# Table of volume per atom and density for crystals of three elements

VASP was used with PBEsol to calculate volume per atom and density. The calculations cover 11 crystals of three elements. The table below gives the results. The chemical formula alone gives the mean atomic mass. It is listed for reference, not as a calculated result.

| crystal | structure | volume per atom (Å³) | density (g/cm³) | mean atomic mass (u) |
|---|---|---|---|---|
| HfTaRe | Imma | 18.1 | 16.7 | 182 |
| Cu3Au5Sn8 | P2/m | 20.9 | 10.6 | 133 |
| CuBi2O4 | I4/mmm | 13.5 | 9.6 | 78 |
| TiNbCu4 | Amm2 | 13.2 | 8.3 | 66 |
| Al5Cu4Au | Cm | 14.4 | 6.8 | 59 |
| AgSbO3 | R-3 | 13.6 | 6.8 | 56 |
| Ga2InN3 | Cmc2_1 | 12.6 | 6.5 | 49 |
| In2TeS | Pmn2_1 | 27.1 | 6.0 | 97 |
| Ba2CdN2 | I4/mmm | 23.3 | 5.9 | 83 |
| SnSeS | R3m | 24.8 | 5.1 | 77 |
| Li2PdC2 | P-3m1 | 12.9 | 3.7 | 29 |

For In2TeS, the volume per atom is 27.1 Å³. No other crystal in the table reaches this value. At the other end, Ga2InN3 has the smallest volume per atom, 12.6 Å³. As a rule, the volume per atom is larger in crystals whose mean atomic mass is higher. Compare HfTaRe with SnSeS. The mean atomic mass is 182 u for HfTaRe and 77 u for SnSeS, so it is higher for HfTaRe. The volume per atom is 18.1 Å³ for HfTaRe and 24.8 Å³ for SnSeS, which is smaller for HfTaRe. The comparison of CuBi2O4 with Al5Cu4Au gives another exception. CuBi2O4 reaches the higher mean atomic mass of the two, with 78 u for CuBi2O4 and 59 u for Al5Cu4Au. For volume per atom, the value of CuBi2O4 is smaller, with 13.5 Å³ for CuBi2O4 and 14.4 Å³ for Al5Cu4Au. CuBi2O4 and SnSeS have nearly the same mean atomic mass, 78 u and 77 u. Their volume per atom differs clearly, with 13.5 Å³ for CuBi2O4 and 24.8 Å³ for SnSeS.